### Computed mean nearest-neighbour distance and band gap for crystals of four elements

The following 12 crystals of four elements are shown with mean nearest-neighbour distance and band gap. The calculations used PBEsol+U and were run in Quantum ESPRESSO. Unlike the other values, the mean atomic mass follows directly from the formula.

| crystal | mean nearest-neighbour distance (Å) | band gap (eV) | mean atomic mass (u) |
|---|---|---|---|
| LaTi2TaO8 (I-4m2) | 1.888 | 2.7 | 45.3 |
| AlIn2Cu3O6 (P-3m1) | 1.911 | 1.0 | 45.3 |
| GaIn2Cu3O6 (P-3m1) | 1.915 | 0.8 | 48.8 |
| Ba2TiMnO6 (Fm-3m) | 2.126 | 0.6 | 47.3 |
| Rb2KCrF6 (Fm-3m) | 2.223 | 3.9 | 37.6 |
| Zn2BeSeS2 (P3m1) | 2.234 | 2.0 | 47.1 |
| Cs2KCrF6 (Fm-3m) | 2.247 | 3.9 | 47.1 |
| Al3CuAs2Se2 (P-4m2) | 2.431 | 1.2 | 56.5 |
| Al3AuAs2Se2 (P-4m2) | 2.460 | 0.4 | 73.2 |
| ZnCd3Te2S2 (Cmm2) | 2.514 | 0.5 | 90.2 |
| AlCdSbSe (R3m) | 2.545 | 0.4 | 85.0 |
| AlHgSbSe (R3m) | 2.546 | 0.0 | 107.1 |

Ba2TiMnO6 and Cs2KCrF6 nearly match in mean atomic mass, at 47.3 u and 47.1 u. They differ clearly in band gap, at 0.6 eV and 3.9 eV. The mean atomic mass and the band gap tend to run opposite. A higher mean atomic mass usually comes with a smaller band gap. Not every pair fits. For Zn2BeSeS2 the mean atomic mass is 47.1 u, for AlIn2Cu3O6 it is 45.3 u, so Zn2BeSeS2 has the higher mean atomic mass. Its band gap, 2.0 eV, is still larger than that of AlIn2Cu3O6, 1.0 eV.